The density and mean nearest-neighbour distance of 15 crystals of two elements in this table come from PET-OMat-S calculations in UPET. The mean atomic mass is not a calculated result. It follows from the formula.

| crystal | structure | mean atomic mass (u) | density (g/cm³) | mean nearest-neighbour distance (Å) |
|---|---|---|---|---|
| LiF | wurtzite | 12.97 | 2.086 | 1.89 |
| BaO2 | I4/mmm | 56.44 | 5.427 | 1.91 |
| GeC | wurtzite | 42.32 | 5.756 | 1.99 |
| Cr3C | Pnma | 42.00 | 7.184 | 2.05 |
| Mo2N | rutile | 68.64 | 9.143 | 2.05 |
| Ni2Cu | I4/mmm | 60.31 | 9.054 | 2.47 |
| Pd2Ge | Pnma | 95.16 | 10.193 | 2.51 |
| FeSb | Cmcm | 88.80 | 8.437 | 2.57 |
| ReSb4 | P-1 | 134.65 | 8.259 | 2.68 |
| YNi2 | cubic Laves | 68.76 | 7.456 | 2.68 |
| AlW | Cmme | 105.41 | 11.000 | 2.70 |
| HoS | rock salt | 98.50 | 7.923 | 2.74 |
| Pt2Rh | Immm | 164.36 | 18.105 | 2.75 |
| SnSe | P4_2/mmc | 98.84 | 5.265 | 2.84 |
| Na3In | I4/mmm | 45.95 | 2.507 | 3.47 |

Mean nearest-neighbour distance ranges from 1.89 Å for LiF to 3.47 Å for Na3In. The mean nearest-neighbour distance and the mean atomic mass tend to rise together: a larger mean nearest-neighbour distance mostly comes with a higher mean atomic mass. Compare Na3In and Pd2Ge: the mean nearest-neighbour distance is larger for Na3In (3.47 Å, against 2.51 Å), but the mean atomic mass is lower (45.95 u, against 95.16 u). The mean nearest-neighbour distance barely separates HoS from Pt2Rh (2.74 Å, 2.75 Å). The mean atomic mass does: 98.50 u for HoS, 164.36 u for Pt2Rh.